Calculated gap between filled and empty levels and maximum shift of a host atom of point defects in crystals that contain tellurium

Each of the 12 point defects in crystals that contain tellurium in the table was calculated with PBEsol using VASP, and the columns give their gap between filled and empty levels and maximum shift of a host atom.

| crystal | crystal structure | defect | gap between filled and empty levels (eV) | max. shift of a host atom (Å) |
|---|---|---|---|---|
| Hg4TeSeS2 | P-4m2 | Se-on-Te antisite, cell of 32 atoms | 0.0 | 0.118 |
| NaTlSb2Te4 | P-1 | Tl-on-Te antisite (next to 2 Na, 3 Sb and 1 Tl), cell of 32 atoms | 0.0 | 0.237 |
| Zn3Hg3Te5Se | P3m1 | H interstitial, cell of 37 atoms | 0.0 | 1.394 |
| Pb2TeSe | P4mm | Pb vacancy (next to 2 Se and 4 Te), cell of 31 atoms | 0.0 | 0.191 |
| GeSn4Te4Se | R3m | Ge-on-Sn antisite (site 4 of 4), cell of 30 atoms | 0.2 | 0.122 |
| Sb2TeSeS | – | Te vacancy (6-fold site), sheet, cell of 19 atoms | 0.4 | 0.526 |
| Be4TeSe3 | P-43m | Se vacancy, cell of 31 atoms | 1.6 | 0.164 |
| InSbTe3 | – | Te vacancy (next to 2 In and 1 Sb), sheet, cell of 19 atoms | 0.0 | 0.269 |
| Zn2HgTe2Se | P3m1 | Hg-on-Te antisite (next to 4 Zn), cell of 24 atoms | 0.2 | 0.147 |
| BiSbTe2Se | – | Te-on-Sb antisite, sheet, cell of 20 atoms | 0.0 | 0.352 |
| CdTe | wurtzite | Cd interstitial, cell of 37 atoms | 0.1 | 0.131 |
| Sn3TeSe2 | P-3m1 | Sn-on-Te antisite, cell of 24 atoms | 0.0 | 0.126 |

Of the crystals listed, the H interstitial in Zn3Hg3Te5Se has the largest maximum shift of a host atom, 1.394 Å, and the Se-on-Te antisite in Hg4TeSeS2 the smallest, 0.118 Å. For these crystals, the maximum shift of a host atom and the gap between filled and empty levels appear to be unrelated. If we separate the 3 crystals that contain mercury from the others, their mean maximum shift of a host atom is 0.553 Å against 0.235 Å.